The table below lists 17 crystals of space group P4/mmm with their density of states near the Fermi level and density, all calculated with PBE in the unnamed plane-wave code.

```
crystal,DOS within 0.2 eV of the Fermi level (states/eV per atom),density (g/cm³)
PdPt,1.9,16.246
TiTaN2,0.5,10.431
InCu,0.4,8.307
Ba2SnPbO6,0.1,7.466
Ba2HfNbO6,0.3,7.380
NdGdV2O6,1.3,7.263
ZrZn2Ge,0.3,7.262
HfTi3,1.8,7.155
GaCuTeSe,0.4,6.719
Nb2SiC,0.5,6.608
Ti2MnFe,0.6,6.550
LiLa2MgAg4,0.8,6.406
Sc2SnPbO6,0.7,6.217
SrZrFe2O6,0.5,5.973
CuScO2,0.3,5.451
MnAl2Cu,0.4,5.419
BaSc4Si3,0.7,3.495
```

The highest density in the table belongs to PdPt (16.246 g/cm³). The lowest density belongs to BaSc4Si3 (3.495 g/cm³). We find no clear connection between the density of states near the Fermi level and the density in these crystals.